CP2K calculations at the optB88-vdW level provide the maximum zone-centre phonon frequency without LO shift, minimum optical phonon frequency and volume per atom listed here for 9 crystals that contain tellurium.

\begin{tabular}{lrrr}
\hline
crystal & max. phonon at Γ, no LO shift (cm⁻¹) & min. optical phonon at Γ (cm⁻¹) & volume per atom (Å³) \\
\hline
WTeS (P3m1) & 329.8 & 104.63 & 22.431 \\
Ti3Te5Se (R3) & 258.9 & 88.50 & 27.594 \\
HfTeS (P3m1) & 271.6 & 76.87 & 26.563 \\
PdTe (NiAs type) & 156.5 & 70.26 & 22.893 \\
Hf4TeSe7 (Cm) & 213.1 & 58.25 & 26.635 \\
W3Te5S (Cm) & 346.8 & 44.18 & 26.027 \\
CdTe (wurtzite) & 138.0 & 26.74 & 36.826 \\
HgTe (P3\_221) & 156.4 & 23.33 & 33.136 \\
GeBi2Te4 (I-4m2) & 99.0 & -108.93 & 35.290 \\
\hline
\end{tabular}

With 36.826 Å³, CdTe has the largest volume per atom listed, while WTeS has the smallest at 22.431 Å³. Where the maximum zone-centre phonon frequency without LO shift is higher, the volume per atom tends to be smaller. One exception is Ti3Te5Se: its maximum zone-centre phonon frequency without LO shift is higher than that of PdTe (258.9 cm⁻¹ against 156.5 cm⁻¹), yet its volume per atom is larger (27.594 Å³ against 22.893 Å³). The maximum zone-centre phonon frequency without LO shift of PdTe is 156.5 cm⁻¹, close to the 156.4 cm⁻¹ of HgTe, yet the volume per atom is 22.893 Å³ against 33.136 Å³.

Where the table gives a negative phonon frequency, the frequency is in fact imaginary. This means the structure is not stable in this form.